Calculated lattice parameter c and density are given for 10 crystals of space group I4_1/a. The calculations used PET-OMAD-S+D3(BJ) and were run in UPET.

```
crystal    c (Å)  density (g/cm³)
AgO       9.0834              8.1
HfSiO4   10.3231              7.9
HfGeO4   10.3904              8.6
ZrSiO4   10.3906              5.3
ZrGeO4   10.4575              6.2
SnSiO4   10.5791              6.1
CaWO4    11.1153              6.4
CaMoO4   11.1785              4.5
LaNbO4   11.4333              5.9
CaSeO4   11.4414              4.2
```

The highest density in the table belongs to HfGeO4 (8.6 g/cm³), the lowest to CaSeO4 (4.2 g/cm³). There is a tendency for the density to be lower in crystals whose lattice parameter c is larger, with some exceptions. The tendency does not hold for CaWO4 compared with ZrSiO4. With a larger lattice parameter c (11.1153 Å, against 10.3906 Å for ZrSiO4), CaWO4 has a higher density, 6.4 g/cm³ against 5.3 g/cm³. CaWO4 and CaMoO4 have nearly the same lattice parameter c (11.1153 Å and 11.1785 Å) but clearly different densities (6.4 g/cm³ and 4.5 g/cm³). Splitting the table by whether the crystals contain calcium gives mean densities of 5.0 g/cm³ for those 3 crystals and 6.9 g/cm³ for the others.